Band gaps of crystals of three elements

Computed with PBEsol+U (unnamed code): band gaps for 8 crystals of three elements. The crystal structures used here were relaxed with r2SCAN first. The mean atomic mass needs no calculation, just the formula.

| crystal | mean atomic mass (u) | band gap (eV) |
|---|---|---|
| Zn4Se3S (P-6m2) | 66.3 | 0.59 |
| MnHO2 (Pmn2_1) | 22.0 | 0.53 |
| SrTiO3 (I4/mcm) | 36.7 | 2.23 |
| Pb4Se3S (P-6m2) | 137.2 | 1.08 |
| CoHO2 (Pnnm) | 23.0 | 1.97 |
| SrZrO3 (I4/mcm) | 45.4 | 3.64 |
| FeHO2 (Pmn2_1) | 22.2 | 1.55 |
| AlHO2 (Pmn2_1) | 15.0 | 5.90 |

AlHO2 has the largest band gap (5.90 eV), MnHO2 the smallest (0.53 eV). In this set, the mean atomic mass shows no clear trend with the band gap.